Product of resistivity and mean free path, formation energy and Drude plasma energy for a set of crystals of the CsCl type

Calculated values of the product of resistivity and mean free path, formation energy and Drude plasma energy follow for 13 crystals of the CsCl type. The method is PBEsol, and the program is GPAW.

| crystal | resistivity × mean free path (×10⁻¹⁶ Ω m²) | formation energy (eV/atom) | Drude plasma energy (eV) |
|---|---|---|---|
| AlNi | 7.26 | -0.6726 | 7.234 |
| MgAg | 9.12 | -0.2550 | 8.507 |
| CaTl | 11.66 | -0.5150 | 6.451 |
| AlCo | 17.01 | -0.6092 | 4.015 |
| LaZn | 10.78 | -0.2752 | 5.078 |
| SrTl | 13.69 | -0.4755 | 5.504 |
| AuSn | 7.54 | -0.0657 | 9.255 |
| TaMo | 6.73 | -0.1861 | 8.126 |
| FeW | 6.55 | 0.1715 | 5.695 |
| AlRh | 16.86 | -1.0703 | 4.913 |
| MnRh | 7.48 | -0.0650 | 6.013 |
| ZnAu | 8.22 | -0.2339 | 9.466 |
| ZrRu | 15.89 | -0.6412 | 4.947 |

- Highest value of formation energy: FeW, 0.1715 eV/atom. Lowest value: AlRh, -1.0703 eV/atom.
- Crystals with a larger product of resistivity and mean free path mostly have a lower formation energy.
- LaZn and AlNi run against this tendency. LaZn has the larger product of resistivity and mean free path, 10.78 ×10⁻¹⁶ Ω m² against 7.26 ×10⁻¹⁶ Ω m², but its formation energy, -0.2752 eV/atom, is higher than the -0.6726 eV/atom of AlNi.
- Averaged over the 3 crystals that contain aluminium, the formation energy is -0.7840 eV/atom. Averaged over the others, it is -0.2541 eV/atom.